I calculated the maximum gap near the Fermi level and change in volume per atom for 6 point defects in crystals that contain gallium with SCAN, using VASP, and put the results in the table below.

```
crystal     crystal structure                      defect  max. gap near the Fermi level (eV)  change in volume (%)
GaP               zinc blende                    12.5% Bi                               0.708                  6.00
MgAlGaO4                  R3m                       25% N                               1.321                  3.59
InGaZnO4                  R3m                       25% N                               0.289                  1.82
Ga3AlN4                 P-43m  Mg-doped, cell of 32 atoms                               2.634                  1.63
AlGa5As4P2                 Pm                      25% Ge                               0.320                  0.18
Sc2GaN3                  C2/m  Hf-doped, cell of 24 atoms                               1.159                  0.10
```

Of all the crystals listed, GaP with 12.5% Bi has the largest change in volume per atom and Hf-doped Sc2GaN3 the smallest change in volume per atom: 6.00 % and 0.10 %, respectively. Comparing the maximum gap near the Fermi level with the change in volume per atom across the table, there is no clear pattern.